# The lattice parameter a, formation energy and lattice parameter b of crystals of space group Pm that contain boron

Calculations with PBE, carried out in Quantum ESPRESSO, provide the lattice parameter a, formation energy and lattice parameter b of the 11 crystals of space group Pm that contain boron listed in the table below.

| crystal | a (Å) | formation energy (eV/atom) | b (Å) |
|---|---|---|---|
| CrFeCoMo3B4 | 5.640 | -0.4108 | 3.15 |
| Al2BAsN4 | 5.192 | -0.4673 | 2.89 |
| AlInB2N4 | 5.026 | -0.5540 | 2.76 |
| Zr3VB4 | 4.929 | -0.6569 | 3.17 |
| ScAl2BN4 | 4.921 | -1.0884 | 3.13 |
| Al2GaBN4 | 4.879 | -0.8933 | 3.03 |
| Hf3VB4 | 4.834 | -0.6929 | 3.15 |
| AlGaB2N4 | 4.758 | -0.6731 | 2.89 |
| Nb3VB4 | 4.618 | -0.7724 | 3.13 |
| Ta3VB4 | 4.601 | -0.7932 | 3.12 |
| Ti3VB4 | 4.509 | -0.8343 | 3.02 |

Of the crystals in the table, CrFeCoMo3B4 has the largest lattice parameter a (5.640 Å) and Ti3VB4 the smallest (4.509 Å). In most cases, a higher formation energy is accompanied by a larger lattice parameter a.

The tendency does not hold for Nb3VB4 and ScAl2BN4. The formation energy is -0.7724 eV/atom for Nb3VB4 and -1.0884 eV/atom for ScAl2BN4, but the lattice parameter a of Nb3VB4, 4.618 Å, is smaller than the 4.921 Å of ScAl2BN4. As one element is replaced by its heavier group neighbours (Ti3VB4 4.509 Å, Zr3VB4 4.929 Å, Hf3VB4 4.834 Å), the lattice parameter a shows no monotonic trend.